Maximum atomic spin moment and maximum gap near the Fermi level of germanium-doped crystals that contain nitrogen

The table lists the maximum atomic spin moment and maximum gap near the Fermi level of 6 germanium-doped crystals that contain nitrogen. We calculate all values with HSE06 in VASP. The crystal structures come from an earlier relaxation with r2SCAN.

| crystal | crystal structure | defect | max. spin moment of an atom (μB) | max. gap near the Fermi level (eV) |
|---|---|---|---|---|
| AlN | wurtzite | Ge-doped, cell of 36 atoms | 0.22 | 3.646 |
| Al3B5N8 | Cm | Ge-doped, cell of 32 atoms | 0.19 | 2.122 |
| MgCN2 | R-3m | Ge-doped, cell of 64 atoms | 0.31 | 1.805 |
| Mg2InSbN4 | Pmn2_1 | Ge-doped, cell of 32 atoms | 0.44 | 1.615 |
| MnCN2 | R-3m | Ge-doped, cell of 32 atoms | 4.54 | 1.278 |
| Mg3BN3 | P6_3/mmc | Ge-doped, cell of 42 atoms | 0.31 | 0.682 |

Crystals with a larger maximum gap near the Fermi level tend to have a smaller maximum atomic spin moment. Ge-doped Mg2InSbN4 does not follow this trend. Its maximum gap near the Fermi level is larger than that of Ge-doped Mg3BN3 (1.615 eV against 0.682 eV), but its maximum atomic spin moment is larger (0.44 μB against 0.31 μB).